# Calculated mean nearest-neighbour distance and density of states near the Fermi level of films that contain tungsten

The table that follows gathers 11 films that contain tungsten together with their mean nearest-neighbour distance and density of states near the Fermi level. The values are not measured but calculated, with PBEsol as implemented in the unnamed plane-wave code.

| crystal | crystal structure | film | mean nearest-neighbour distance (Å) | DOS within 0.2 eV of the Fermi level (states/eV per atom) |
|---|---|---|---|---|
| MnCo2WP2(100) | Pmn2_1 | 5.3 Å | 2.2467 | 0.99 |
| TaWMo3(010) | Cm | 6.7 Å | 2.6656 | 0.97 |
| Ta5RuW4(110) | P4/mmm | 9.0 Å | 2.6907 | 0.79 |
| W2Mo(10-10) | CdI2 type | 11.6 Å | 2.6195 | 0.67 |
| NbWSi(001) | – | 10 Å, Si at the surface | 2.6095 | 0.66 |
| TaWMoP3(010) | Amm2 | 9.7 Å | 2.4359 | 0.66 |
| WMoC(001) | P2_12_12 | 18.1 Å | 2.0782 | 0.58 |
| CrW2MoN4(010) | Cm | 7.1 Å | 2.0356 | 0.57 |
| TiTaWC3(11-20) | P3m1 | 7.7 Å | 2.0812 | 0.50 |
| WMoN2(10-10) | P-3m1 | 9.8 Å | 2.1086 | 0.46 |
| Ta2WCN2(010) | Amm2 | 13.2 Å | 2.1605 | 0.33 |

No crystal in the table exceeds Ta5RuW4(110) in mean nearest-neighbour distance (2.6907 Å), and none falls below CrW2MoN4(010) (2.0356 Å). By and large, mean nearest-neighbour distance and density of states near the Fermi level move in the same direction in this table. A counterexample: W2Mo(10-10) (mean nearest-neighbour distance 2.6195 Å, density of states near the Fermi level 0.67 states/eV per atom) and MnCo2WP2(100) (mean nearest-neighbour distance 2.2467 Å, density of states near the Fermi level 0.99 states/eV per atom). The mean nearest-neighbour distance of W2Mo(10-10) is larger, yet its density of states near the Fermi level is lower.